### Computed bulk modulus, Poisson's ratio, shear modulus and lattice parameter a of crystals of the CsCl type

Calculations with PBEsol in GPAW supply the bulk modulus, Poisson's ratio, shear modulus and lattice parameter a of 10 crystals of the CsCl type, and the table collects the results.

| crystal | bulk modulus (GPa) | Poisson's ratio | shear modulus (GPa) | a (Å) |
|---|---|---|---|---|
| FeW | 275.1 | 0.39 | 62.42 | 2.9822 |
| FeSi | 256.7 | 0.30 | 117.85 | 2.7449 |
| HfOs | 241.2 | 0.28 | 126.75 | 3.2244 |
| ZnIr | 237.5 | 0.34 | 87.77 | 2.9920 |
| ZnRh | 197.9 | 0.32 | 81.81 | 2.9801 |
| ZnCo | 185.0 | 0.33 | 69.64 | 2.8350 |
| InNi | 140.9 | 0.36 | 45.14 | 3.0963 |
| HfZn | 129.0 | 0.32 | 53.23 | 3.2581 |
| CsCl | 19.1 | 0.25 | 11.19 | 4.0638 |
| KBr | 18.7 | 0.28 | 9.74 | 3.9306 |

FeW stands out with a bulk modulus of 275.1 GPa, the highest in the table, while the bulk modulus of KBr, at 18.7 GPa, is the lowest. The table suggests that the shear modulus follows the bulk modulus in the same direction, so that a higher bulk modulus generally goes along with a higher shear modulus. FeW and ZnIr run against this tendency. FeW has the higher bulk modulus (275.1 GPa against 237.5 GPa), while its shear modulus of 62.42 GPa is lower than the 87.77 GPa of ZnIr. A clear group trend appears in ZnCo 185.0 GPa, ZnRh 197.9 GPa, ZnIr 237.5 GPa: as one element is exchanged for its heavier neighbour in the same group, the bulk modulus grows at every step.